# Values of density and mean nearest-neighbour distance across crystals of space group I4/mmm that contain arsenic

This table holds the density and mean nearest-neighbour distance for 12 crystals of space group I4/mmm that contain arsenic. None of it is measured: the numbers were computed with PBEsol, using Quantum ESPRESSO. The mean atomic mass is not a calculated result. It follows directly from the formula.

```
crystal   density (g/cm³)  mean atomic mass (u)  mean nearest-neighbour distance (Å)
Ca2As                3.27                  51.7                               2.9751
BaMg2As2             4.44                  67.2                               2.8465
BaCr2As2             6.22                  78.2                               2.6171
CaRu2As2             7.34                  78.4                               2.5761
BaFe2As2             6.98                  79.8                               2.5066
SrRu2As2             7.65                  87.9                               2.5966
BaRu2As2             7.81                  97.9                               2.6187
Ba4As2O              5.29                 102.2                               2.8777
WAs2                10.46                 111.2                               2.6539
CaIr2As2            10.20                 114.9                               2.6080
SrHg2As2             8.68                 127.7                               2.8408
Pb4As2O              9.33                 142.1                               2.6365
```

There is a rough trend in the table: a higher density mostly comes with a higher mean atomic mass. For CaRu2As2 and Ba4As2O the rule breaks down. The density is 7.34 g/cm³ for CaRu2As2 and 5.29 g/cm³ for Ba4As2O, while the mean atomic mass is 78.4 u for CaRu2As2 and 102.2 u for Ba4As2O, so the mean atomic mass of CaRu2As2 is lower. Although the atoms of Ba4As2O are heavier, it is the less dense of the two because they take up more room, with a volume per atom of 32.04 Å³ against 17.74 Å³ for CaRu2As2. Density is the mean atomic mass divided by the volume per atom, so this fully accounts for it. A further exception comes from comparing WAs2 with SrHg2As2. For density, WAs2 reaches 10.46 g/cm³ and SrHg2As2 reaches 8.68 g/cm³, so the density of WAs2 is higher. Even so, the mean atomic mass of WAs2 (111.2 u) is lower than that of SrHg2As2 (127.7 u). For SrHg2As2 the atoms are heavier than for WAs2, yet SrHg2As2 is less dense. The reason is that they take up more room, 24.44 Å³ per atom compared with 17.66 Å³, and density is mean atomic mass over volume per atom. Averaged over the 5 crystals that contain barium, the density is 6.15 g/cm³, compared with 8.13 g/cm³ for the remaining ones. Each step down the group in CaRu2As2 7.34 g/cm³, SrRu2As2 7.65 g/cm³, BaRu2As2 7.81 g/cm³ brings a higher value of the density. The density ranges from 3.27 g/cm³ for Ca2As up to 10.46 g/cm³ for WAs2.